Crystals that contain manganese, calculated formation energy, density and mean nearest-neighbour distance

Below are 13 crystals that contain manganese with their formation energy, density and mean nearest-neighbour distance. Each value was computed in MACE at the MACE-MPA-0 level.

| crystal | structure | formation energy (eV/atom) | density (g/cm³) | mean nearest-neighbour distance (Å) |
|---|---|---|---|---|
| Ti2MnCN2 | P3m1 | −1.061 | 5.76 | 2.060 |
| Mn2BeSeS2 | P3m1 | −0.568 | 3.64 | 2.270 |
| Mn3B | Cmcm | −0.336 | 7.66 | 2.094 |
| Mn2CoNiSb2 | R3m | −0.196 | 7.65 | 2.536 |
| Mn3GaCo4 | I4/mmm | −0.137 | 8.15 | 2.478 |
| MnFe2CoNi2Pt2 | C2/m | −0.122 | 11.74 | 2.623 |
| MnCoPd2 | Pmmm | −0.069 | 9.51 | 2.682 |
| Mn2CoNi | P4/mmm | −0.054 | 7.70 | 2.511 |
| MnAu | CsCl type | −0.039 | 12.57 | 2.786 |
| Mn5NiGeSn | Amm2 | −0.016 | 8.17 | 2.559 |
| MnCo4Pd2Pt | Pmmm | 0.022 | 11.02 | 2.626 |
| MnFe3 | P-6m2 | 0.043 | 8.97 | 2.435 |
| MnWAs | P4/nmm | 0.067 | 12.22 | 2.481 |

In most cases, where the density is higher, the mean nearest-neighbour distance is larger. Not all pairs follow the trend. MnFe3 has a higher density than Mn2CoNiSb2 (8.97 g/cm³ vs. 7.65 g/cm³). Its mean nearest-neighbour distance is smaller, though: 2.435 Å vs. 2.536 Å.

Not every crystal here is known to be makeable. Some exist only on paper. These calculations do not settle that question.